# Table of distance to the site's neighbours and change in volume per atom for point defects in crystals that contain sulfur

For 18 point defects in crystals that contain sulfur, the distance to the site's neighbours and change in volume per atom were calculated with CHGNet 0.3.0+D3(BJ) using the chgnet package, and the results are given below.

| crystal | crystal structure | defect | mean distance to neighbours (Å) | change in volume (%) |
|---|---|---|---|---|
| ZrHfSe2S2 | P3m1 | P-doped, cell of 24 atoms | 2.5312 | −0.2 |
| SnSeS | Cm | 8.33% Bi | 2.8424 | 1.0 |
| TiSnS4 | P-3m1 | 6.25% As | 2.6203 | −1.7 |
| MoSeS | P-3m1 | Te-doped, cell of 36 atoms | 2.6964 | 0.8 |
| WMoSe3S | P3m1 | Nb-doped, cell of 24 atoms | 2.5616 | 0.8 |
| ZnGa2S4 | I-4 | Cd-doped, cell of 35 atoms | 2.5252 | 1.4 |
| Ga4SeS3 | P3m1 | Cd-doped, cell of 32 atoms | 2.5189 | 1.5 |
| ZrSnSe2S2 | P3m1 | In-doped, cell of 24 atoms | 2.6835 | 0.2 |
| WMo3S8 | Cm | 4.17% Cl | 2.4867 | 0.7 |
| SnS2 | CdI2 type | 5.56% P, −1.6% biaxial strain in the (0001) plane | 2.5699 | 0.1 |
| Mg3Zn2S5 | I4/mmm | 6.67% Ag | 2.6754 | 0.4 |
| WS2 | P6_3/mmc | Co-doped, cell of 24 atoms | 2.3199 | −2.0 |
| Hf3SeS5 | P3m1 | Ta-doped, cell of 36 atoms | 2.5381 | −1.3 |
| TiSnSeS3 | P3m1 | 16.7% As | 2.5692 | −1.2 |
| SbSBr | Pnma | As-doped, cell of 24 atoms | 2.7113 | 1.1 |
| WMo3Se3S5 | Pm | V-doped, cell of 24 atoms | 2.3944 | −1.0 |
| MoTeS | P-3m1 | 25% I, −0.8% biaxial strain in the (0001) plane | 2.7214 | 0.8 |
| ZrHfSeS3 | P3m1 | Bi-doped, cell of 24 atoms | 2.9099 | −0.5 |

The distance to the site's neighbours ranges from 2.3199 Å for Co-doped WS2 to 2.9099 Å for Bi-doped ZrHfSeS3. Within this set of crystals, the change in volume per atom cannot be inferred from the distance to the site's neighbours, since no clear connection between the two is present. A similar distance to the site's neighbours does not imply a similar change in volume per atom, as seen for Nb-doped WMoSe3S (2.5616 Å, 0.8 %) and Ta-doped Hf3SeS5 (2.5381 Å, −1.3 %).